## Crystals of space group I-42d: effective electron mass, effective hole mass and minimum direct gap

Listed here are 7 crystals of space group I-42d with their effective electron mass, effective hole mass and minimum direct gap, all calculated with TASK using GPAW. All crystal structures were relaxed beforehand with HSE06.

| crystal | electron mass (mₑ) | hole mass (mₑ) | minimum direct gap (eV) |
|---|---|---|---|
| CdSiP2 | 0.35 | 0.323 | 2.1 |
| GaCuSe2 | 0.12 | 0.356 | 1.0 |
| GaAuS2 | 0.14 | 0.425 | 0.9 |
| AlAuSe2 | 0.15 | 0.479 | 1.3 |
| GaCuTe2 | 0.11 | 0.229 | 1.1 |
| GeSe2 | 0.80 | 0.644 | 2.9 |
| AlCuSe2 | 0.19 | 0.772 | 2.2 |

The values of effective electron mass span the interval between GaCuTe2, with 0.11 mₑ, and GeSe2, with 0.80 mₑ. On the whole, a larger effective electron mass goes with a larger minimum direct gap. GaAuS2 is an exception: its effective electron mass is larger than that of GaCuTe2 (0.14 mₑ against 0.11 mₑ), yet its minimum direct gap is smaller (0.9 eV against 1.1 eV).